### Calculated gap between filled and empty levels and maximum atomic spin moment of point defects in crystals that contain silicon

The calculations covered 6 point defects in crystals that contain silicon. They were done in Quantum ESPRESSO with PBE. The table records the gap between filled and empty levels and maximum atomic spin moment for each.

\begin{tabular}{lrrrr}
\hline
crystal & crystal structure & defect & gap between filled and empty levels (eV) & max. spin moment of an atom (μB) \\
\hline
Si3Ge2O10 & C2 & In-doped, cell of 30 atoms & 0.03 & 0.16 \\
SiO2 & P4\_12\_12 & 12.5\% Sb & 0.65 & 0.20 \\
Si2GeN4 & Pm & N interstitial, cell of 29 atoms & 0.80 & 0.22 \\
Mg2SiGeO6 & R3 & Mg vacancy (site 2 of 2), cell of 39 atoms & 0.00 & 0.25 \\
ZrSi5C6 & R3 & Si vacancy (site 3 of 3), cell of 23 atoms & 0.00 & 0.35 \\
Si3SnO8 & P2/m & 12.5\% N & 0.00 & 0.58 \\
\hline
\end{tabular}

We saw a tendency in the table. Where the gap between filled and empty levels was larger, the maximum atomic spin moment was mostly smaller. An exception appeared with the N interstitial in Si2GeN4. Its gap between filled and empty levels of 0.80 eV exceeded the 0.03 eV of In-doped Si3Ge2O10. Its maximum atomic spin moment of 0.22 μB was nonetheless larger than that of In-doped Si3Ge2O10, which was 0.16 μB.